# Table of mean nearest-neighbour distance, formation energy and net spin moment per atom for crystals of three elements

The table below lists the calculated mean nearest-neighbour distance, formation energy and net spin moment per atom of 9 crystals of three elements, obtained with PBE in VASP. The mean atomic mass is not a calculated result: it follows directly from the formula.

\begin{tabular}{lrrrrr}
\hline
crystal & structure & mean atomic mass (u) & mean nearest-neighbour distance (Å) & formation energy (eV/atom) & net moment per atom (μB) \\
\hline
CrGa2Fe & P4/mmm & 61.8 & 2.55 & 0.005 & 0.0 \\
CaNi2O4 & Cmcm & 31.6 & 1.97 & -1.384 & 0.3 \\
CePdBi & half-Heusler & 151.8 & 2.97 & -0.841 & 0.3 \\
FeCu3Sb2 & P4mm & 81.7 & 2.62 & 0.117 & 0.4 \\
InFe3O6 & R3 & 37.8 & 1.96 & -1.293 & 0.5 \\
Co21Ni2B6 & Fm-3m & 49.0 & 2.11 & -0.133 & 0.9 \\
MnNiGe & P6\_3/mmc & 62.1 & 2.45 & -0.235 & 1.0 \\
Mn3Co3Pt2 & P-4m2 & 91.5 & 2.60 & -0.057 & 1.8 \\
Mn2TeSe & P3m1 & 79.1 & 2.61 & -0.198 & 2.5 \\
\hline
\end{tabular}

The mean nearest-neighbour distance ranges from 1.96 Å for InFe3O6 up to 2.97 Å for CePdBi. Next, set mean nearest-neighbour distance against mean atomic mass. On the whole, the crystals with a larger mean nearest-neighbour distance are those with a higher mean atomic mass. CrGa2Fe runs against this trend. Its mean nearest-neighbour distance is larger than that of MnNiGe (2.55 Å against 2.45 Å), yet its mean atomic mass is lower (61.8 u against 62.1 u).